Crystals that contain zinc: formation energy and band gap on the k-point mesh

Below are 12 crystals that contain zinc. The formation energy and band gap on the k-point mesh shown for them are PBE+U results from VASP. Zero stands for any gap under 0.1 eV.

```
crystal      structure  formation energy (eV/atom)  gap on the k-point mesh (eV)
Na2MnZnF6       P4/mmm                       -2.80                          2.30
Cs3Zn2CoF9    P6_3/mmc                       -2.73                          3.54
MnZnSi2O6         C2/c                       -2.72                          2.85
Zn2FeF6       P4_2/mnm                       -2.60                          2.15
V8Zn3CoO16          P1                       -2.33                          1.66
Mg2ZnFe9O16       C222                       -1.91                          1.79
Zn7FeGe4O16        P-1                       -1.89                          1.23
VZnFe4O8          Imm2                       -1.79                          0.55
Zn2CrNi3O8        R-3m                       -1.51                          0.00
LaEuZn5Sn         Cmcm                       -0.41                          0.00
EuZn10Cd      I4_1/amd                       -0.19                          0.00
GdZn10Cd          Imma                       -0.15                          0.00
```

In the table, GdZn10Cd has the highest formation energy. That value is -0.15 eV/atom. At the other end sits Na2MnZnF6, with -2.80 eV/atom. Now compare the band gap on the k-point mesh with the formation energy. Crystals whose band gap on the k-point mesh is larger mostly have a lower formation energy. This is a tendency, not a strict rule. Compare Cs3Zn2CoF9 with Na2MnZnF6. The band gap on the k-point mesh is 3.54 eV for Cs3Zn2CoF9 and 2.30 eV for Na2MnZnF6. The formation energy is -2.73 eV/atom for Cs3Zn2CoF9 and -2.80 eV/atom for Na2MnZnF6. So here the trend breaks, since the formation energy of Cs3Zn2CoF9 is higher. Look at the 3 crystals that contain fluorine. On average their formation energy is -2.71 eV/atom. For the rest it is -1.43 eV/atom.

We should keep in mind that not all of these crystals may be makeable. Calculations of this kind cannot show that. Some exist only on paper.